**Crystals of space group P6_3mc that contain tellurium: lattice parameter a, minimum direct gap, density and formation energy**

Using the unnamed code at the r2SCAN+rVV10 level, the lattice parameter a, minimum direct gap, density and formation energy were obtained for 7 crystals of space group P6_3mc that contain tellurium. They are listed below.

| crystal | a (Å) | minimum direct gap (eV) | density (g/cm³) | formation energy (eV/atom) |
|---|---|---|---|---|
| WTeSe | 3.4159 | 1.40 | 9.40 | -0.3202 |
| MoTe2 | 3.5466 | 1.11 | 7.45 | -0.2977 |
| MoTeSe | 3.4219 | 1.31 | 7.29 | -0.5070 |
| ZnPbTe2 | 4.3203 | 1.63 | 6.72 | -0.4061 |
| GaInTe2 | 4.1798 | 0.68 | 5.52 | -0.4030 |
| GaTe | 4.0711 | 1.11 | 5.39 | -0.4108 |
| Ga2TeSe | 3.9206 | 0.89 | 5.23 | -0.5130 |

The extremes of density are WTeSe with 9.40 g/cm³ and Ga2TeSe with 5.23 g/cm³. Crystals with a higher formation energy mostly have a higher density as well. Compare GaInTe2 with MoTeSe: the formation energy is -0.4030 eV/atom and -0.5070 eV/atom respectively, so GaInTe2 has the higher formation energy, yet its density is lower (5.52 g/cm³ against 7.29 g/cm³).